This table covers 18 crystals of four elements. The columns give band gaps, calculated with HSE06@PBE in GPAW. These calculations start from structures relaxed with another method, PBEsol. The column for mean atomic mass is not a result of the calculations. It is taken from the formula.

| crystal | mean atomic mass (u) | band gap (eV) |
|---|---|---|
| Al2GaB2N5 (Cm) | 21.53 | 4.3 |
| Li3AgPCl (R3m) | 32.52 | 2.9 |
| Y6AlGaN8 (P3m1) | 46.39 | 2.1 |
| HfSiSn2O8 (Cmmm) | 47.67 | 4.1 |
| Rb2BaZnF6 (P4/mmm) | 48.76 | 5.9 |
| LiZnAgS2 (I-4m2) | 48.86 | 1.6 |
| Mg3TeSeS (Imm2) | 51.92 | 2.7 |
| Mg3Cd3SeS5 (Cm) | 54.12 | 2.9 |
| Al2GaIn5P8 (Fmm2) | 59.10 | 2.1 |
| Cs2NaSbCl6 (P4/mmm) | 62.33 | 1.7 |
| K4HgAsP (R3m) | 66.13 | 1.5 |
| KYHg2Cl8 (Cm) | 67.73 | 3.3 |
| Ba2BrClF2 (P2_1/m) | 71.34 | 6.2 |
| Ga2In3As3P2 (Imm2) | 77.06 | 0.8 |
| Cs2TeBr3Cl3 (Fmm2) | 82.16 | 2.8 |
| Cs2Sn2Br3Cl3 (P4mm) | 84.93 | 1.1 |
| SrAgTeF (P4/nmm) | 85.52 | 2.3 |
| Cs4ZrHfBr12 (R-3m) | 97.79 | 4.3 |

Here the mean atomic mass says little about the band gap. No clear trend is seen. The crystals that contain fluorine number 3. Their band gap is 4.8 eV on average, against 2.5 eV for the others. Ba2BrClF2 has the largest band gap in the table, 6.2 eV. The smallest band gap belongs to Ga2In3As3P2, with 0.8 eV.